## Table of defect formation energy and maximum shift of a host atom for aluminium interstitials

This table gives calculated defect formation energy and maximum shift of a host atom for 15 aluminium interstitials. The method is PET-OMAD-S, and the program is UPET.

```
crystal     crystal structure                             defect  defect formation energy (eV)  max. shift of a host atom (Å)
Zr4Al2CN                P-3m1  Al interstitial, cell of 33 atoms                          −0.3                            1.8
ScAlAsP                Pmn2_1  Al interstitial, cell of 33 atoms                          −0.2                            0.5
AlGaAu                   R-3m  Al interstitial, cell of 25 atoms                           1.0                            2.5
AlGa5As6                 P3m1  Al interstitial, cell of 37 atoms                           1.4                            2.5
AlGaIn4As6                 Cm  Al interstitial, cell of 25 atoms                           1.5                            2.8
AlGa3Sb4                P-43m  Al interstitial, cell of 33 atoms                           1.5                            0.1
AlGaIn2P4                P3m1  Al interstitial, cell of 33 atoms                           1.6                            0.1
AlInSbAs                 Pmm2  Al interstitial, cell of 33 atoms                           1.8                            0.1
Al2Ga4P5N                  C2  Al interstitial, cell of 37 atoms                           1.9                            0.2
Al12W                    Im-3  Al interstitial, cell of 27 atoms                           2.1                            0.6
Al12Mo                   Im-3  Al interstitial, cell of 27 atoms                           2.2                            2.2
LaYAl6                  P-6m2  Al interstitial, cell of 49 atoms                           2.3                            0.4
SrCaZr2Al8                R3m  Al interstitial, cell of 37 atoms                           3.2                            1.0
Al                        fcc  Al interstitial, cell of 28 atoms                           3.9                            1.1
ScAlN2                   P3m1  Al interstitial, cell of 37 atoms                           4.0                            0.4
```

Sorting by maximum shift of a host atom leaves the defect formation energy without a recognisable pattern.